Below are distance to the site's neighbours and change in volume per atom for 11 point defects in crystals that contain indium, as obtained from calculations with r2SCAN in VASP.

| crystal | crystal structure | defect | mean distance to neighbours (Å) | change in volume (%) |
|---|---|---|---|---|
| Ga2In3N5 | R3m | S-doped, cell of 30 atoms | 2.48 | 4.3 |
| ScInO3 | R-3 | 25% Sn | 2.20 | 1.9 |
| InSb | wurtzite | Sn-doped, cell of 36 atoms | 2.79 | -0.1 |
| AlIn2N3 | P3m1 | 8.33% Ge | 2.46 | 5.2 |
| InAs | zinc blende | Cd-doped, cell of 32 atoms | 2.64 | -0.2 |
| In4SbP2N | Pmm2 | 25% Sn | 2.29 | 1.3 |
| AlIn3As4 | P-43m | Ge-doped, cell of 32 atoms | 2.57 | 0.2 |
| GaIn5As6 | P-4m2 | Sn-doped, cell of 48 atoms | 2.68 | 1.6 |
| In2AsP | P3m1 | 16.7% Si | 2.63 | -0.2 |
| In2TeSe | R-3m | 14.3% P | 2.81 | -1.6 |
| InS | Pnnm | 12.5% Te | 2.87 | -6.4 |

The distance to the site's neighbours ranges from 2.20 Å for ScInO3 with 25% Sn to 2.87 Å for InS with 12.5% Te. Where the change in volume per atom is larger, the distance to the site's neighbours is usually smaller. S-doped Ga2In3N5 and In4SbP2N with 25% Sn do not follow this tendency. S-doped Ga2In3N5 has the larger change in volume per atom (4.3 % against 1.3 %), but its distance to the site's neighbours is larger (2.48 Å against 2.29 Å). AlIn2N3 with 8.33% Ge and ScInO3 with 25% Sn also depart from the tendency. AlIn2N3 with 8.33% Ge has the larger change in volume per atom, 5.2 % compared with 1.9 %, but its distance to the site's neighbours of 2.46 Å is larger than the 2.20 Å of ScInO3 with 25% Sn. Mean distance to the site's neighbours: 2.41 Å for the 3 crystals that contain nitrogen, 2.65 Å for the remaining ones.